# Computed elastic constant C11, Young's modulus, density and longitudinal speed of sound of crystals of three elements

We calculated the elastic constant C11, Young's modulus, density and longitudinal speed of sound of 12 crystals of three elements with SevenNet-l3i5. The calculations were run in SevenNet, and the results are collected in the table below.

```
crystal                    C11 (GPa)  Young's modulus (GPa)  density (g/cm³)  longitudinal speed of sound (km/s)
Hf4TiC5 (R-3m)                   475                  422.4            11.28                                 6.5
ReW3O12 (P4/mmm)                 587                  293.2             6.79                                 7.5
HfW2C3 (P-3m1)                   465                  236.9            14.51                                 5.5
TiCo6Si6 (P6/mmm)                289                  233.0             6.19                                 7.3
HfCo4Mo (F-43m)                  309                  200.6            11.03                                 5.5
VMoC (P3m1)                      301                  194.0             7.39                                 6.4
AlIn4N5 (R3m)                    222                  141.1             6.15                                 5.8
LiMgF3 (cubic perovskite)        138                   96.8             2.45                                 6.9
Ga4P3N (P-43m)                   113                   84.5             4.42                                 5.4
V6AlIn (Pm-3)                    161                   73.9             6.25                                 5.3
In2SbP (P3m1)                     67                   48.6             5.02                                 3.7
Mg14AgSb (P-6m2)                  55                   25.7             2.64                                 4.5
```

The density ranges from 2.45 g/cm³ for LiMgF3 to 14.51 g/cm³ for HfW2C3. Broadly, the elastic constant C11 follows the density: a higher density mostly goes with a higher elastic constant C11. HfW2C3 and ReW3O12 show an exception. The density is higher for HfW2C3 (14.51 g/cm³, against 6.79 g/cm³ for ReW3O12), yet the elastic constant C11 of HfW2C3 is lower: 465 GPa against 587 GPa. For the 3 crystals that contain hafnium, the mean density comes to 12.27 g/cm³. The remaining crystals give a mean of 5.26 g/cm³.